# Ionisation energy and band gap of single layers

For each of 9 single layers, ionisation energy and band gap are given. These were obtained with PBE0@PBE, run in GPAW. Relaxation of the structures was done earlier, with rVV10, a different method.

```
crystal    ionisation energy (eV)  band gap (eV)
Ge3SnI8                      6.51          3.297
GeS                          5.76          3.082
WMoTe4                       5.27          2.159
WTe2                         5.22          2.193
SnS2                         7.75          2.996
Ge2BrN                       6.14          2.238
MoTe2                        5.36          2.209
Bi4Se3S3                     6.14          2.289
InBiI2Br4                    7.76          3.790
```

Where the band gap is larger, the ionisation energy is usually higher as well. Against this trend, the ionisation energy of GeS (5.76 eV) is lower than that of Ge2BrN (6.14 eV), even though the band gap of GeS (3.082 eV) is larger than that of Ge2BrN (2.238 eV). Averaged over the 3 crystals that contain tellurium, the ionisation energy is 5.28 eV. Over the remaining crystals it is 6.68 eV. At 7.76 eV, the ionisation energy of InBiI2Br4 is the highest in the table. The lowest is that of WTe2, at 5.22 eV.